## Computed effective electron mass and band gap of crystals of space group Cm

Calculations with BLYP, run in SIESTA 5.4.2, gave the effective electron mass and band gap of 6 crystals of space group Cm, which are listed in the table. The calculations started from crystal structures that had been relaxed with r2SCAN. The mean atomic mass in the table was not a result of the calculations but followed from the formula of each crystal.

```
crystal     mean atomic mass (u)  electron mass (mₑ)  band gap (eV)
Na4Mg4Sb3P                 48.79                0.12          0.628
Na2Mg2SbP                  41.22                0.13          0.537
Zr2TiGeO8                  35.91                1.48          3.158
Zr2SiGeO8                  34.26                1.18          3.265
Na4Mg4SbP3                 33.66                0.13          0.372
Sc3Al2GaN6                 28.55                0.83          2.381
```

Of the crystals in the table, Zr2SiGeO8 had the largest band gap, at 3.265 eV, and Na4Mg4SbP3 the smallest band gap, at 0.372 eV. The effective electron mass and the band gap mostly rose together: crystals with a larger effective electron mass generally showed a larger band gap. Against this tendency, Na4Mg4SbP3 had a larger effective electron mass than Na4Mg4Sb3P (0.13 mₑ against 0.12 mₑ) but a band gap that was smaller (0.372 eV against 0.628 eV). Splitting the table gave a mean band gap of 0.512 eV for the 3 crystals that contain sodium and of 2.935 eV for the rest.